**A table of ionisation energy, electron affinity and band gap for sheets that contain chlorine**

The values in the following table, the ionisation energy, electron affinity and band gap of 12 sheets that contain chlorine, were obtained from HSE06@PBE calculations in GPAW 26.7.0. The calculations use crystal structures that had already been relaxed with another method, PBE+D3(BJ).

| crystal | form | ionisation energy (eV) | electron affinity (eV) | band gap (eV) |
|---|---|---|---|---|
| LuYCl6 | single layer | 9.3 | 2.6 | 6.69 |
| CaCl2 | turned 180°, Cl over Cl | 9.1 | 1.8 | 7.27 |
| CaCdCl4 | single layer | 9.0 | 3.6 | 5.46 |
| ZnCdCl4 | 2 layers | 8.8 | 3.6 | 5.21 |
| LiGaCl4 | 3 layers | 8.8 | 4.2 | 4.59 |
| ZnCl2 | 5 layers | 8.7 | 3.4 | 5.34 |
| NaNbCl6 | 2 layers | 8.6 | 4.7 | 3.91 |
| Mg2Br3Cl | 2 layers | 8.1 | 2.2 | 5.96 |
| LiBiCl4 | 3 layers | 8.1 | 4.3 | 3.77 |
| ZrSnN2Cl2 | single layer | 7.9 | 5.2 | 2.62 |
| Ga2Te2ICl | 2 layers | 6.2 | 3.8 | 2.44 |
| ZrCl2 | 2 layers | 4.1 | 2.7 | 1.44 |

Of the crystals in the table, ZrSnN2Cl2 has the largest electron affinity, at 5.2 eV, while CaCl2 has the smallest, at 1.8 eV. On the whole, the electron affinity is smaller where the band gap is larger, although the rule is not strict. Not every pair fits, however. Compared with ZrCl2, LiGaCl4 has the larger band gap, 4.59 eV against 1.44 eV, and still its electron affinity of 4.2 eV is larger than the 2.7 eV of ZrCl2.